Using the unnamed code at the HSEsol level, the band gaps were obtained for 15 crystals of two elements. They are listed below. The crystal structures had previously been relaxed with LDA. The mean atomic mass column is obtained from the formula, not from the calculations.

```
crystal           band gap (eV)  mean atomic mass (u)
CO2 (P6_222)               8.68                  14.7
CO2 (fluorite)             0.00                  14.7
CO2 (P6_422)               8.68                  14.7
CO2 (P4_12_12)             8.90                  14.7
SiO2 (rutile)              7.91                  20.0
Al2O3 (R-3c)               8.29                  20.4
Ti2O3 (R-3c)               0.00                  28.7
MnO2 (Pnma)                3.11                  29.0
Ga2O3 (R-3c)               4.82                  37.5
MoO2 (rutile)              0.00                  42.6
SnO2 (rutile)              2.96                  50.2
SnS2 (Fd-3m)               1.85                  60.9
CoGe (P2_13)               0.00                  65.8
MnTe (NiAs type)           0.00                  91.3
SnTe2 (Fd-3m)              0.00                 124.6
```

Averaged over the 11 crystals that contain oxygen, the band gap is 4.85 eV, against 0.46 eV for the rest. On the whole, the mean atomic mass is lower where the band gap is larger. Ga2O3 and CO2 (fluorite) go against this: Ga2O3 has the larger band gap (4.82 eV against 0.00 eV), yet its mean atomic mass is higher (37.5 u against 14.7 u).